The table below lists the maximum shift of a host atom and defect formation energy of 6 point defects in crystals that contain antimony, as they were calculated with PBE+D3(BJ) in SIESTA 5.4.2.

| crystal | crystal structure | defect | max. shift of a host atom (Å) | defect formation energy (eV) |
|---|---|---|---|---|
| Bi3SbTe4Se2 | R3m | Se vacancy (site 1 of 2), cell of 29 atoms | 0.2 | 1.787 |
| BiSbTe3 | – | Te-on-Sb antisite, sheet, cell of 20 atoms | 0.3 | 1.036 |
| SbSI | Pnma | Sb vacancy, cell of 23 atoms | 0.3 | 3.818 |
| In3SbP2 | P3m1 | P-on-In antisite (next to 4 P), cell of 24 atoms | 0.3 | 2.019 |
| AlSb | zinc blende | Sb vacancy, cell of 31 atoms | 0.4 | 3.821 |
| AlIn2Sb3 | P3m1 | F interstitial, cell of 25 atoms | 0.6 | -3.242 |

The maximum shift of a host atom ranged from 0.2 Å for the Se vacancy in Bi3SbTe4Se2 to 0.6 Å for the F interstitial in AlIn2Sb3. In this table, knowing the defect formation energy of a crystal said little about its maximum shift of a host atom. Only neutral defects were considered, with energies defined for exchange of atoms with the pure elements.